Values of change in volume per atom, gap between filled and empty levels and distance to the site's neighbours for point defects in crystals that contain oxygen

For 8 point defects in crystals that contain oxygen, the change in volume per atom, gap between filled and empty levels and distance to the site's neighbours were computed with HISS+SOC using the unnamed code, and the results are given in the table.

| crystal | crystal structure | defect | change in volume (%) | gap between filled and empty levels (eV) | mean distance to neighbours (Å) |
|---|---|---|---|---|---|
| LaAsO4 | I4_1/a | P-doped, cell of 60 atoms | -0.662 | 7.457 | 1.54 |
| BaMg2P2O8 | R-3 | 25% As | 2.080 | 7.950 | 1.67 |
| MgBi2O6 | P4_2/mnm | 25% As | -6.762 | 2.384 | 1.84 |
| Ta2O5 | Pmmn | 12.5% V | -1.669 | 3.921 | 1.90 |
| ZnAl2O4 | spinel | 25% Se | 3.750 | 4.133 | 2.13 |
| BaTiO3 | R3m | Ca-doped, cell of 45 atoms | -1.347 | 4.691 | 2.78 |
| La2Zn2SbAsO2 | P4mm | Cd-doped, cell of 32 atoms | 1.080 | 0.997 | 2.86 |
| Bi2SeO2 | I4/mmm | 12.5% Te | 1.273 | 0.800 | 3.56 |

A larger gap between filled and empty levels tends to go with a smaller distance to the site's neighbours, although the relation is not strict. The tendency does not hold for Ca-doped BaTiO3 and MgBi2O6 with 25% As: Ca-doped BaTiO3 has the larger gap between filled and empty levels of the two, 4.691 eV against 2.384 eV, but its distance to the site's neighbours, 2.78 Å, is larger than that of MgBi2O6 with 25% As, 1.84 Å. At 3.56 Å, Bi2SeO2 with 12.5% Te has the largest distance to the site's neighbours in the table, and P-doped LaAsO4, at 1.54 Å, has the smallest.